Calculated values of minimum direct gaps for crystals of four elements

For 19 crystals of four elements, the table gives the minimum direct gaps. The values come from calculations with RPBE, carried out in SIESTA 5.4.2. The structures used here come from an earlier relaxation with PBE. The column of mean atomic masses is taken from the formulas rather than computed.

| crystal | structure | mean atomic mass (u) | minimum direct gap (eV) |
|---|---|---|---|
| LuYAl2O6 | P-3m1 | 41.38 | 3.9 |
| Zr2HfTiO8 | Pmm2 | 44.73 | 2.3 |
| Ca2ScTaO6 | I4/m | 40.21 | 3.6 |
| Na3Tl2Ag3Se4 | Cm | 93.10 | 1.2 |
| BaAl2SnO6 | R32 | 40.60 | 0.4 |
| SiGe2Sn3N8 | Pm | 45.82 | 1.0 |
| Zr2HfSi3C6 | P31m | 43.10 | 1.0 |
| Sc2TiSiO7 | Cm | 25.26 | 4.1 |
| LiGeBO4 | I-4 | 22.05 | 5.0 |
| Zr2HfTiO8 | Cm | 44.73 | 3.0 |
| Be2Cd2HgSe5 | P3m1 | 83.83 | 0.3 |
| HfSiGeN4 | Cm | 47.89 | 1.6 |
| ZrHfTi2O8 | Pm | 41.12 | 2.8 |
| HfTi2Ge3O9 | P4mm | 42.41 | 2.4 |
| Li2TaNbO6 | R-3 | 38.37 | 2.9 |
| Zr2HfSiO8 | Pmm2 | 43.08 | 1.6 |
| AlAuAsI | R3m | 106.44 | 1.1 |
| Mg2ZnHgTe4 | R3m | 103.12 | 0.9 |
| Al2In2AsP3 | R3m | 56.43 | 1.5 |

Among these crystals, LiGeBO4 reaches the largest minimum direct gap. The crystal with the smallest minimum direct gap is Be2Cd2HgSe5. Crystals with a larger minimum direct gap tend to have a lower mean atomic mass. The tendency does not hold for HfSiGeN4 and BaAl2SnO6. Although the minimum direct gap is larger for HfSiGeN4, at 1.6 eV compared with 0.4 eV, its mean atomic mass of 47.89 u is higher than the 40.60 u of BaAl2SnO6. For the 11 crystals that contain oxygen, the mean minimum direct gap is 2.9 eV. It is 1.1 eV for all other crystals.